This table collects calculated band gaps for 11 crystals that contain indium. The calculations used rev-vdW-DF2 and were carried out in VASP. The crystal structures were relaxed with PBEsol before these calculations. No calculation is needed for the mean atomic mass, which is fixed by the formula.

| crystal | structure | mean atomic mass (u) | band gap (eV) |
|---|---|---|---|
| YGa3In2N6 | P31m | 51 | 1.052 |
| In2C3N6 | R-3c | 32 | 2.161 |
| Zr2HfIn3C6 | Pm | 65 | 0.000 |
| InAuSn2 | P-3m1 | 137 | 0.000 |
| Sc4AlGa2InN8 | P2/m | 36 | 0.760 |
| In2Ni2Au | P3m1 | 109 | 0.000 |
| InTlTe2 | I4/mcm | 144 | 0.165 |
| Sc2InN3 | P-3m1 | 41 | 1.011 |
| InCuAg | Cm | 95 | 0.000 |
| AlIn5N6 | Cm | 57 | 0.199 |
| ZrHf2In3C6 | P2/m | 72 | 0.000 |

As a rule, the mean atomic mass falls as the band gap rises, although individual crystals deviate. One exception is InTlTe2 compared with Zr2HfIn3C6. Its band gap of 0.165 eV exceeds the 0.000 eV of Zr2HfIn3C6, while its mean atomic mass of 144 u is higher than the 65 u of Zr2HfIn3C6.

Likewise, YGa3In2N6 has a larger band gap than Sc4AlGa2InN8 (1.052 eV and 0.760 eV), while its mean atomic mass of 51 u is higher than the 36 u found for Sc4AlGa2InN8. Of the crystals listed, 5 contain nitrogen. Their mean band gap is 1.037 eV, while the others average 0.028 eV.